For 6 crystals of space group P-1 that contain chlorine, the minimum direct gap and lattice parameter b were calculated with r2SCAN+D3(BJ), using VASP, and are given below.

| crystal | minimum direct gap (eV) | b (Å) |
|---|---|---|
| NiH12C12N2Cl4 | 0.77 | 7.23 |
| PtH12C12N2Cl4 | 1.12 | 7.12 |
| PdH12C12N2Cl4 | 1.38 | 7.09 |
| SbI3Cl8 | 1.47 | 7.06 |
| PCl2 | 2.79 | 6.29 |
| Cd3Br4Cl2 | 3.72 | 6.82 |

Where the lattice parameter b was larger, the minimum direct gap was usually smaller. One counterexample was Cd3Br4Cl2, whose lattice parameter b of 6.82 Å was larger than that of PCl2, at 6.29 Å. Its minimum direct gap, 3.72 eV, was nevertheless larger than the 2.79 eV found for PCl2. No crystal in the table had a minimum direct gap above that of Cd3Br4Cl2, which was 3.72 eV, or below that of NiH12C12N2Cl4, which was 0.77 eV.